# Computed values: electron affinity and minimum direct gap of films with (100) faces that contain oxygen

Here we look at 9 films with (100) faces that contain oxygen. For each one, the table gives the electron affinity and minimum direct gap as calculated with PBE0@PBE using GPAW. Before these calculations, the crystal structures had been relaxed with r2SCAN.

| crystal | crystal structure | film | electron affinity (eV) | minimum direct gap (eV) |
|---|---|---|---|---|
| MgSb2O6(100) | P4_2/mnm | 4.7 Å | 5.555 | 4.22 |
| GeO2(100) | rutile | 11.1 Å | 5.450 | 4.67 |
| InHO2(100) | Pmn2_1 | 8.3 Å | 4.039 | 3.85 |
| Cd2Sn3O8(100) | C2/m | 10.6 Å | 3.964 | 4.03 |
| HfNbNO3(100) | P2_1 | 14.9 Å | 3.427 | 4.80 |
| SiO2(100) | P4_12_12 | 5.0 Å | 1.796 | 8.54 |
| BaZrO3(100) | I4/mcm | 11.9 Å | 1.385 | 6.16 |
| HfO2(100) | C2/m | 18.9 Å | 1.364 | 6.13 |
| LaLuO3(100) | P2_1/m | 11.9 Å | 1.322 | 5.77 |

As a general pattern, the electron affinity tends to be smaller where the minimum direct gap is larger. Some crystals may not follow it. Looking closely, SiO2(100) and LaLuO3(100) do not fit the pattern. The minimum direct gap is 8.54 eV for SiO2(100) and 5.77 eV for LaLuO3(100), while the electron affinity is 1.796 eV for SiO2(100) and 1.322 eV for LaLuO3(100), so the electron affinity of SiO2(100) is larger. Another counterexample comes from MgSb2O6(100) and InHO2(100). If you look at the minimum direct gap, MgSb2O6(100) has the larger value (4.22 eV against 3.85 eV). Now look at the electron affinity. Here MgSb2O6(100) has 5.555 eV and InHO2(100) has 4.039 eV, so the electron affinity of MgSb2O6(100) is larger than that of InHO2(100). Among these crystals, SiO2(100) has the largest minimum direct gap (8.54 eV). The smallest value, 3.85 eV, is found for InHO2(100).